This memo collects calculated density and volume per atom for 11 crystals of space group P4/mmm. The calculations were run with BLYP in SIESTA 5.4.2. The mean atomic mass in the table is not a result of the calculations. It follows directly from the formula.

```
crystal    density (g/cm³)  mean atomic mass (u)  volume per atom (Å³)
Ba2ZrSnO6            6.177                 58.06                  15.6
Ca2TiSnO6            4.347                 34.27                  13.1
NiCu                 8.608                 61.12                  11.8
TaPb2BiO6            9.078                 90.03                  16.5
SrCoO2               5.336                 44.64                  13.9
BaCaSn2O6            5.711                 51.08                  14.9
YSc2N3               4.652                 36.81                  13.1
HfIr                16.869                185.36                  18.2
Ca2TaBiO6            5.936                 56.61                  15.8
Sr2HfNbO6            6.317                 54.26                  14.3
RhIr                16.314                147.56                  15.0
```

In most cases, a larger volume per atom goes together with a higher mean atomic mass. Compare BaCaSn2O6 and NiCu: the volume per atom is larger for BaCaSn2O6 (14.9 Å³ as opposed to 11.8 Å³), yet the mean atomic mass of BaCaSn2O6 is lower, at 51.08 u against 61.12 u. Ca2TaBiO6 and RhIr likewise go against the tendency. With a volume per atom of 15.8 Å³, Ca2TaBiO6 is above RhIr at 15.0 Å³. Even so, the mean atomic mass of Ca2TaBiO6 is lower: 56.61 u against 147.56 u. Although BaCaSn2O6 and RhIr share almost the same volume per atom (14.9 Å³ against 15.0 Å³), the mean atomic mass of BaCaSn2O6 is 51.08 u and that of RhIr is 147.56 u. The largest volume per atom in the table belongs to HfIr (18.2 Å³), and the smallest belongs to NiCu (11.8 Å³).